For 8 crystals of three elements, the birefringence, density and formation energy below were calculated with r2SCAN in the unnamed code. No calculation enters the mean atomic mass, which follows from the formula.

| crystal | mean atomic mass (u) | birefringence, extraordinary less ordinary index | density (g/cm³) | formation energy (eV/atom) |
|---|---|---|---|---|
| PbTiO3 (cubic perovskite) | 60.6 | 0.0000 | 8.259 | -2.5202 |
| GaIn3O6 (R3) | 51.0 | -0.0522 | 7.125 | -1.8671 |
| SrSnO3 (R-3c) | 50.9 | -0.0239 | 6.366 | -2.4795 |
| ScInO3 (R3c) | 41.6 | -0.0624 | 5.643 | -2.8132 |
| HfSiS4 (I4_1/amd) | 55.8 | 0.2341 | 4.440 | -1.1789 |
| Mg3ZnTe4 (P-43m) | 81.1 | 0.0000 | 4.149 | -0.9225 |
| Mg4BeSe5 (I-4) | 50.1 | 0.0021 | 3.436 | -1.3351 |
| ScAlN2 (P3m1) | 25.0 | -0.0129 | 3.361 | -1.6638 |

The birefringence tends to be higher where the formation energy is higher. One exception: GaIn3O6 has a higher formation energy than PbTiO3 (-1.8671 eV/atom against -2.5202 eV/atom), while its birefringence is lower (-0.0522 against 0.0000). HfSiS4 has the highest birefringence in the table (0.2341), and ScInO3 has the lowest (-0.0624).